Table of gap between filled and empty levels and change in volume per atom for point defects in crystals that contain oxygen

The table lists the gap between filled and empty levels and change in volume per atom of 15 point defects in crystals that contain oxygen. All values were calculated with HSE06 in the unnamed code.

| crystal | crystal structure | defect | gap between filled and empty levels (eV) | change in volume (%) |
|---|---|---|---|---|
| WO3 | P6/mmm | 11.1% Ag | 0.00 | -0.1 |
| SrWO4 | I4_1/a | 10% Lu | 0.07 | -2.4 |
| BaMoO4 | I4_1/a | 25% Sr | 5.64 | -3.0 |
| GeO2 | P3_121 | 4.17% Se | 3.41 | 4.6 |
| Ta2O5 | Cmmm | 12.5% Sn | 0.00 | 1.1 |
| LiTaO3 | R3c | Au-doped, cell of 70 atoms | 3.51 | -0.4 |
| TiO2 | I4_1/amd | Y-doped, cell of 54 atoms | 0.66 | 2.6 |
| SnO2 | rutile | 6.25% Pd | 3.17 | -0.8 |
| CaGe2O5 | Pbam | Se-doped, cell of 32 atoms | 2.63 | 6.1 |
| AuPO4 | C2/c | 6.25% Se | 2.34 | 8.1 |
| LiNbO3 | R3c | 25% Si | 0.89 | 0.1 |
| HfNb3O6 | R-3 | Zr-doped, cell of 40 atoms | 2.01 | 0.1 |
| GaInO3 | P6_3/mmc | 25% Al | 3.33 | -1.4 |
| Ga4GeO8 | C2/m | P-doped, cell of 39 atoms | 2.02 | 2.4 |
| Ba3SnO | Pm-3m | P-doped, cell of 35 atoms | 0.00 | -1.8 |

AuPO4 with 6.25% Se has the largest change in volume per atom of the table, 8.1 %. BaMoO4 with 25% Sr has the smallest, -3.0 %. The changes in volume per atom and the gaps between filled and empty levels of these crystals appear unrelated. The mean change in volume per atom is 4.4 % for the 3 crystals that contain germanium. For the rest it is 0.2 %.